For 10 crystals that contain aluminium, elastic constant C13, minimum optical phonon frequency and volume per atom were computed at the PET-OMat-S level using UPET 0.3.1 and are summarized in the table.

```
crystal             C13 (GPa)  min. optical phonon at Γ (cm⁻¹)  volume per atom (Å³)
YAl7N8 (P4/mmm)           136                          −246.77                   9.5
AlGaIn2Sb4 (P3m1)          21                            26.29                  33.3
Al3GaSb3As (R3m)           26                            39.68                  28.4
ZrHfAl2Fe2 (P-62m)        124                            69.25                  15.6
Na2Al2SiSn (P4mm)          18                            74.94                  23.4
AlNi2Cu4Pt (R-3m)          96                            80.83                  12.3
Mn4Al5Ni (P4/mmm)         109                            88.30                  13.0
AlFeNi3Pd3 (P-4m2)        128                           103.14                  13.0
Al2InAsN2 (I-4m2)          91                           122.69                  16.0
AlCuPt (I4mm)             146                           138.79                  13.8
```

In most cases the volume per atom is smaller where the elastic constant C13 is higher. For AlCuPt and AlNi2Cu4Pt the trend does not hold: AlCuPt has the higher elastic constant C13 (146 GPa, 96 GPa for AlNi2Cu4Pt), and its volume per atom of 13.8 Å³ is larger than the 12.3 Å³ of AlNi2Cu4Pt.

The phonon frequencies are tabulated with imaginary values shown as negative. A negative frequency therefore indicates that the structure is unstable in this form.